Calculated minimum direct gaps are given for 13 crystals of three elements. The calculations used PBE and were run in CP2K. The crystal structures had been relaxed with rev-vdW-DF2 before these calculations. Unlike the other columns, the mean atomic mass is obtained from the formula and not computed.

| crystal | mean atomic mass (u) | minimum direct gap (eV) |
|---|---|---|
| NiPO3 (C2/m) | 27.5 | 1.25 |
| NiPS3 (C2/m) | 37.2 | 0.92 |
| AlB3As4 (Pmm2) | 44.9 | 0.97 |
| NiPtO4 (P2/m) | 53.0 | 0.47 |
| SrGeS2 (Pmc2_1) | 56.1 | 0.98 |
| Lu2Ge2O5 (P-3m1) | 63.9 | 0.88 |
| NiPSe3 (C2/m) | 65.3 | 0.57 |
| ZrHfS4 (P3m1) | 66.3 | 1.58 |
| CdSn3O4 (P4mm) | 66.6 | 1.32 |
| Zr4Se5S3 (P3m1) | 71.3 | 0.93 |
| W3MoS8 (Imm2) | 75.3 | 1.53 |
| Mo4Te5Se3 (Pm) | 104.9 | 0.90 |
| W3MoTe8 (Imm2) | 139.0 | 0.92 |

The minimum direct gap ranges from 0.47 eV for NiPtO4 to 1.58 eV for ZrHfS4. Sorting the crystals by minimum direct gap gives no systematic ordering of the mean atomic mass. Splitting the table by whether the crystals contain nickel gives mean minimum direct gaps of 0.80 eV for those 4 crystals and 1.11 eV for the others.